## Crystals that contain molybdenum and their calculated volume per atom and formation energy

Calculated values of the volume per atom and formation energy are reported for 10 crystals that contain molybdenum. All calculations were performed with Quantum ESPRESSO 7.5 at the rev-vdW-DF2 level.

| crystal | structure | volume per atom (Å³) | formation energy (eV/atom) |
|---|---|---|---|
| PdMoTe4 | P-3m1 | 25.48 | −0.08 |
| MoTe2 | P2_1/m | 25.72 | −0.21 |
| Mo4Te7S | Pm | 24.65 | −0.33 |
| TaMoTe2S2 | P3m1 | 22.44 | −0.62 |
| Mo4Te3SeS4 | P3m1 | 20.91 | −0.62 |
| Mo4TeSe5S2 | P3m1 | 20.43 | −0.69 |
| TaNbWMoSe8 | Pmm2 | 21.34 | −0.72 |
| Nb2WMoSe8 | Imm2 | 21.31 | −0.73 |
| Mo2TeS3 | P-6m2 | 19.63 | −0.77 |
| Nb2ReMoS8 | Pmm2 | 18.33 | −0.99 |

Crystals with a larger volume per atom tend to show a higher formation energy as well. This tendency is not followed by TaNbWMoSe8 and Mo4Te3SeS4. Although the volume per atom of TaNbWMoSe8 is larger (21.34 Å³ against 20.91 Å³), its formation energy of −0.72 eV/atom is lower than the −0.62 eV/atom of Mo4Te3SeS4. Among the crystals listed, MoTe2 exhibits the largest volume per atom, at 25.72 Å³, while Nb2ReMoS8 exhibits the smallest, at 18.33 Å³.